## A table of crystals of three elements with their maximum atomic spin moment and density of states near the Fermi level

For 6 crystals of three elements, the maximum atomic spin moment and density of states near the Fermi level were calculated with LDA, using VASP, and are collected in the table that follows. It should be kept in mind that the mean atomic mass follows from the formula alone and is not a computed result.

```
crystal    structure  max. spin moment of an atom (μB)  DOS within 0.2 eV of the Fermi level (states/eV per atom)  mean atomic mass (u)
GaInCo4        P-6m2                               1.2                                                        1.7                  70.0
FeCo2Pd       P4/mmm                               2.6                                                        1.0                  70.0
Al2Co3Ru3      P-6m2                               0.6                                                        1.5                  66.7
CrCoAs        P4/nmm                               1.7                                                        1.1                  62.0
Al2Co3Ni3      P-6m2                               1.0                                                        1.4                  50.9
FeHS2           Pnnm                               0.4                                                        0.6                  30.2
```

A general tendency may be observed here: the higher the mean atomic mass, the larger, as a rule, the maximum atomic spin moment. The tendency does not hold in every case. Compare GaInCo4 and CrCoAs: the former has the higher mean atomic mass (70.0 u against 62.0 u), but its maximum atomic spin moment is smaller (1.2 μB against 1.7 μB). Among these crystals, FeCo2Pd has the largest maximum atomic spin moment and FeHS2 the smallest.